## Crystals of three elements: density of states near the Fermi level and Fermi velocity

The data set covers 11 crystals of three elements. Their density of states near the Fermi level and Fermi velocity are computed values, from r2SCAN calculations run in VASP. Before these calculations, all geometries had been optimised using PBEsol. Unlike the other columns, the mean atomic mass comes straight from the composition and involves no calculation of the crystal.

\begin{tabular}{lrrrr}
\hline
crystal & structure & DOS within 0.2 eV of the Fermi level (states/eV per atom) & mean Fermi velocity (×10⁵ m/s) & mean atomic mass (u) \\
\hline
Nb2CN & R-3m & 0.3 & 7.7 & 52.96 \\
TaIn2Ni & I4/mmm & 1.2 & 2.2 & 117.32 \\
VFeRu2 & Heusler & 0.4 & 4.3 & 77.23 \\
KVTe2 & R3m & 0.8 & 1.5 & 86.31 \\
InAuN2 & R-3m & 0.6 & 5.1 & 84.95 \\
Zn2FeW & P4/mmm & 0.4 & 5.3 & 92.61 \\
HgSiBi2 & P3m1 & 0.5 & 4.6 & 161.66 \\
HfTaC2 & P4/mmm & 0.2 & 8.6 & 95.87 \\
NbVC2 & R-3m & 0.4 & 5.1 & 41.97 \\
CdCuS2 & P3m1 & 0.5 & 3.7 & 60.02 \\
AuBiS2 & P3m1 & 0.2 & 5.2 & 117.52 \\
\hline
\end{tabular}

HfTaC2 has the highest Fermi velocity of all entries, at 8.6 ×10⁵ m/s. At the other end is KVTe2, with 1.5 ×10⁵ m/s. There is a broad tendency for a higher Fermi velocity to go with a lower density of states near the Fermi level. One counter-example is InAuN2, whose Fermi velocity of 5.1 ×10⁵ m/s is higher than the 4.3 ×10⁵ m/s of VFeRu2. Even so, its density of states near the Fermi level is higher, at 0.6 states/eV per atom compared with 0.4 states/eV per atom. Splitting the table, the 3 crystals that contain carbon average 7.1 ×10⁵ m/s in Fermi velocity, and the remainder 4.0 ×10⁵ m/s.